Listed below are 13 crystals that contain tellurium together with their shear modulus, volume per atom and Debye temperature. Each value is the result of a PBEsol calculation performed in Quantum ESPRESSO 7.5.

```json
[
  {"crystal": "Hg3TeS2 (P3m1)", "shear modulus (GPa)": 13.19, "volume per atom (Å³)": 28.4, "elastic Debye temperature (K)": 143.87},
  {"crystal": "Cd4Te3Se (P-43m)", "shear modulus (GPa)": 14.19, "volume per atom (Å³)": 32.7, "elastic Debye temperature (K)": 164.09},
  {"crystal": "Al2PbTe4 (I422)", "shear modulus (GPa)": 16.17, "volume per atom (Å³)": 30.9, "elastic Debye temperature (K)": 174.79},
  {"crystal": "MgMnTeSe (Pmm2)", "shear modulus (GPa)": 12.30, "volume per atom (Å³)": 28.4, "elastic Debye temperature (K)": 188.85},
  {"crystal": "CaPbTe2 (P4/mmm)", "shear modulus (GPa)": 23.77, "volume per atom (Å³)": 32.5, "elastic Debye temperature (K)": 199.71},
  {"crystal": "Pb4TeSe2S (Pmmm)", "shear modulus (GPa)": 28.96, "volume per atom (Å³)": 28.9, "elastic Debye temperature (K)": 202.41},
  {"crystal": "MgCd2TeS2 (P3m1)", "shear modulus (GPa)": 14.90, "volume per atom (Å³)": 27.1, "elastic Debye temperature (K)": 203.15},
  {"crystal": "ZnTe (wurtzite)", "shear modulus (GPa)": 23.58, "volume per atom (Å³)": 27.9, "elastic Debye temperature (K)": 222.26},
  {"crystal": "ZnTe (zinc blende)", "shear modulus (GPa)": 24.15, "volume per atom (Å³)": 27.9, "elastic Debye temperature (K)": 224.78},
  {"crystal": "K3TeF (Pm-3m)", "shear modulus (GPa)": 15.21, "volume per atom (Å³)": 28.3, "elastic Debye temperature (K)": 239.75},
  {"crystal": "Zn4TeSeS2 (Pmm2)", "shear modulus (GPa)": 29.28, "volume per atom (Å³)": 22.0, "elastic Debye temperature (K)": 286.90},
  {"crystal": "ZrRuTe (half-Heusler)", "shear modulus (GPa)": 67.19, "volume per atom (Å³)": 20.4, "elastic Debye temperature (K)": 339.12},
  {"crystal": "Be4TeS3 (P-43m)", "shear modulus (GPa)": 57.51, "volume per atom (Å³)": 16.0, "elastic Debye temperature (K)": 540.01}
]
```

At the two ends of the range in Debye temperature are Hg3TeS2, with 143.87 K, and Be4TeS3, with 540.01 K. In general, the Debye temperature is lower where the volume per atom is larger, with some exceptions. One departure from the trend concerns CaPbTe2 and Hg3TeS2. With a volume per atom of 32.5 Å³, CaPbTe2 lies above Hg3TeS2 at 28.4 Å³, but its Debye temperature, 199.71 K, is higher than that of Hg3TeS2, 143.87 K.